# A table of distance to the site's neighbours and change in volume per atom for point defects in crystals that contain germanium

The table lists the distance to the site's neighbours and change in volume per atom of 12 point defects in crystals that contain germanium, which I calculated with SevenNet-l3i5 in SevenNet.

| crystal | crystal structure | defect | mean distance to neighbours (Å) | change in volume (%) |
|---|---|---|---|---|
| GeSn3O8 | Immm | H-doped, cell of 24 atoms | 2.1704 | 2.7 |
| Si3Ge3N8 | P-6 | Al-doped, cell of 28 atoms | 1.8574 | 0.5 |
| Ge7Sn | Amm2 | 7.14% As | 2.5750 | 1.1 |
| LaCrGe3 | P6_3/mmc | 16.7% Sr | 3.2252 | 0.3 |
| SiGeN2O | Cc | H-doped, cell of 30 atoms | 1.7259 | 1.4 |
| Ge3N4 | Fd-3m | 12.5% C | 1.9729 | 1.1 |
| Ga4GeO8 | C2/m | P-doped, cell of 39 atoms | 2.2981 | 1.7 |
| Si7Ge | R3 | Bi-doped, cell of 32 atoms | 2.7711 | 2.0 |
| Ge2N2O | Cmc2_1 | P-doped, cell of 30 atoms | 2.2388 | 2.2 |
| LaIr3Ge2 | P6/mmm | Ba-doped, cell of 36 atoms | 3.4726 | 0.7 |
| Ti5Ge3N | P6_3/mcm | C-doped, cell of 36 atoms | 2.1776 | 0.5 |
| Zr3GeO8 | I-42m | 8.33% V | 1.8868 | -1.0 |

Knowing the change in volume per atom of a crystal here says little about its distance to the site's neighbours.